C/a ratio and minimum direct gap across crystals of two elements

Each of the 12 crystals of two elements below appears with its c/a ratio and minimum direct gap. The values come from calculations with PBEsol in the unnamed plane-wave code.

```
crystal,structure,c/a,minimum direct gap (eV)
Al2O3,corundum,2.73,6.03
Be3N2,P6_3/mmc,3.42,4.66
ZrO2,P4_2/nmc,1.44,4.12
ZrO2,anatase,2.66,4.12
AlN,wurtzite,1.60,4.09
BaO,NiAs type,1.76,2.47
TiO2,anatase,2.54,2.44
WS2,P6_3/mmc,3.78,1.92
WSe2,P6_3/mmc,3.84,1.65
Mg3Sb2,P-3m1,1.58,1.10
MoTe2,P6_3/mmc,3.88,0.79
K3Sb,P6_3/mmc,1.77,0.46
```

We find no clear connection between the minimum direct gap and the c/a ratio among these crystals. The minimum direct gap hardly separates ZrO2 (anatase) from AlN, at 4.12 eV and 4.09 eV, while the c/a ratio does, at 2.66 and 1.60. At the top of the range in c/a ratio stands MoTe2 with 3.88. At the bottom stands ZrO2 (P4_2/nmc) with 1.44.